# Band gap and lattice parameter c across crystals of space group Fmm2 that contain tin

Here we have 9 crystals of space group Fmm2 that contain tin, and for each one the table lists the band gap and lattice parameter c, which we calculated with PBE in GPAW 26.7.0.

| crystal | band gap (eV) | c (Å) |
|---|---|---|
| Cu12SiGeSn2 | 0.00 | 9.293 |
| Si2Ge3Sn2C | 0.00 | 11.139 |
| W3GeSn5 | 0.00 | 9.053 |
| FeCu2SnSe4 | 0.00 | 11.357 |
| Si9GeSn2 | 0.16 | 10.030 |
| K2SnI3Br3 | 0.48 | 11.425 |
| Cs2SnI3Br3 | 0.58 | 11.771 |
| Cs2SnI3Cl3 | 0.85 | 11.688 |
| Si3SnO8 | 3.35 | 13.737 |

Averaged over the 4 crystals that contain germanium, the band gap is 0.04 eV, while the others come to 1.05 eV. There's a tendency here. Where the lattice parameter c is larger, the band gap is usually larger as well. If you compare FeCu2SnSe4 with Si9GeSn2, it goes against the trend. FeCu2SnSe4 has the larger lattice parameter c (11.357 Å against 10.030 Å), and still its band gap (0.00 eV) is smaller than that of Si9GeSn2 (0.16 eV).